# Results for crystals that contain silicon: volume per atom and formation energy

For 13 crystals that contain silicon, the volume per atom and formation energy were calculated with PBEsol using GPAW. The results are collected in the following table.

```
crystal	structure	volume per atom (Å³)	formation energy (eV/atom)
SiGe3	R3m	22.19	0.015
Pt2W3Si4	C2/m	14.29	-0.128
Hg3Os4Si3	C2/m	17.04	0.148
Co3NiRuSi10	Imm2	13.11	-0.504
SiGe4C3	P3m1	14.90	1.113
PtIrSi2	Pmn2_1	14.50	-0.768
Hf2Si2PI	P4mm	18.84	-0.723
TiSi2	Cmcm	13.97	-0.663
TaIr2MoSi2	Pmc2_1	14.32	-0.696
HfV3Si8	Amm2	13.64	-0.418
Ti2TaNbV4Si8	Amm2	14.08	-0.433
PdPtSi2	Pmn2_1	14.77	-0.673
Si2Sn3C3	Pm	16.86	0.582
```

Within this set, the volume per atom shows no evident dependence on the formation energy.